### Calculated transverse speed of sound and elastic constant C33 of crystals of space group P-3m1

Each of the 8 crystals of space group P-3m1 in the table was calculated with PET-MAD-S 1.6 using UPET, and the columns give their transverse speed of sound and elastic constant C33.

<table>
<tr><th>crystal</th><th>transverse speed of sound (km/s)</th><th>C33 (GPa)</th></tr>
<tr><td>TiMoN2</td><td>5.01</td><td>553</td></tr>
<tr><td>Al2W4CN</td><td>2.86</td><td>465</td></tr>
<tr><td>Ti6CN5</td><td>5.50</td><td>424</td></tr>
<tr><td>SrHfB2C2</td><td>4.53</td><td>306</td></tr>
<tr><td>Zr4Al2CN</td><td>4.22</td><td>224</td></tr>
<tr><td>Ge3TeS2</td><td>2.73</td><td>86</td></tr>
<tr><td>GeSn2S3</td><td>2.56</td><td>84</td></tr>
<tr><td>Cs2TiWCl6</td><td>1.78</td><td>75</td></tr>
</table>

On the whole, the elastic constant C33 is higher where the transverse speed of sound is higher. An exception is found in SrHfB2C2 and Al2W4CN, where the crystal with the higher transverse speed of sound, SrHfB2C2 (4.53 km/s against 2.86 km/s), has the lower elastic constant C33, 306 GPa against 465 GPa. If we separate the 4 crystals that contain nitrogen from the others, their mean elastic constant C33 is 416 GPa against 138 GPa. Of the crystals listed, TiMoN2 has the highest elastic constant C33, 553 GPa, and Cs2TiWCl6 the lowest, 75 GPa.

These results say nothing about whether all of the crystals can be made. A number of them exist only on paper.